The table lists the minimum direct gaps of 15 crystals that contain strontium, calculated with r2SCAN in GPAW. The mean atomic mass follows from the formula alone and does not come from the calculations.

<table>
<tr><th>crystal</th><th>structure</th><th>mean atomic mass (u)</th><th>minimum direct gap (eV)</th></tr>
<tr><td>Sr2VIrO6</td><td>I4/m</td><td>51</td><td>0.5</td></tr>
<tr><td>Na5Sr2Bi3</td><td>I4/mmm</td><td>92</td><td>0.6</td></tr>
<tr><td>Sr2CrN3</td><td>P-1</td><td>45</td><td>1.0</td></tr>
<tr><td>SrBiO3</td><td>P2_1/c</td><td>69</td><td>1.4</td></tr>
<tr><td>SrLi3InTe4</td><td>P-43m</td><td>82</td><td>1.5</td></tr>
<tr><td>SrTi2SnO6</td><td>P4/mmm</td><td>40</td><td>1.9</td></tr>
<tr><td>Sr2TaInO6</td><td>P4/mmm</td><td>57</td><td>2.8</td></tr>
<tr><td>BaSrHfTiO6</td><td>Cm</td><td>55</td><td>2.9</td></tr>
<tr><td>SrSn2PbO6</td><td>P-6m2</td><td>63</td><td>3.2</td></tr>
<tr><td>Sr2MgWO6</td><td>I4/m</td><td>48</td><td>3.4</td></tr>
<tr><td>Ba3SrZr2O8</td><td>Amm2</td><td>58</td><td>3.7</td></tr>
<tr><td>SrO</td><td>rock salt</td><td>52</td><td>3.9</td></tr>
<tr><td>SrHfO3</td><td>P4/mbm</td><td>63</td><td>4.5</td></tr>
<tr><td>SrHfO3</td><td>I4/mcm</td><td>63</td><td>4.7</td></tr>
<tr><td>SrCaHf2O6</td><td>I-42m</td><td>58</td><td>4.8</td></tr>
</table>

The largest minimum direct gap in the table belongs to SrCaHf2O6, at 4.8 eV, and the smallest minimum direct gap to Sr2VIrO6, at 0.5 eV. In this table, the mean atomic mass and the minimum direct gap show no clear relation. A mean minimum direct gap of 3.1 eV is found for the 12 crystals that contain oxygen, while the other crystals average 1.0 eV.